Calculations with MACE-MPA-0 in MACE 0.3.16 give the Debye temperature and Young's modulus of 13 crystals that contain zinc, collected in the table.

```
crystal         structure  elastic Debye temperature (K)  Young's modulus (GPa)
MgZn4O5              R-3m                         525.26                 184.57
MgZn5Al3GaO12          Cm                         498.42                 140.85
ZnSiO3                 Cm                         483.41                 117.91
ZnTeO4               P2/c                         430.12                 136.38
MgZnS2              P-4m2                         344.24                  64.80
Ca2Zn2CdO5            R3m                         282.84                  52.83
Zn5TeSeS3             R3m                         270.16                  63.83
ThLaZn4              Pmmm                         224.41                  72.63
ZnCu2GeTe4           Aem2                         191.24                  45.98
MgZnCdHgSe4            Pm                         190.98                  42.95
Zn2GaAgTe4          I-42m                         186.52                  44.74
Zn3Au          Cu3Au type                         184.14                  54.90
Zn3Ag3Sn2              Pm                         144.10                  29.88
```

In most cases, the Young's modulus is higher where the Debye temperature is higher. Ca2Zn2CdO5 departs from this trend: its Debye temperature of 282.84 K exceeds the 224.41 K of ThLaZn4, yet its Young's modulus of 52.83 GPa is lower than the 72.63 GPa of ThLaZn4. The comparison of ZnCu2GeTe4 with Zn3Au shows the same kind of deviation, as ZnCu2GeTe4 has a higher Debye temperature, 191.24 K compared with 184.14 K, and nevertheless a lower Young's modulus, 45.98 GPa compared with 54.90 GPa. The 5 crystals that contain oxygen have a mean Debye temperature of 444.01 K, the others one of 216.97 K. The highest Debye temperature belongs to MgZn4O5 (525.26 K), the lowest to Zn3Ag3Sn2 (144.10 K).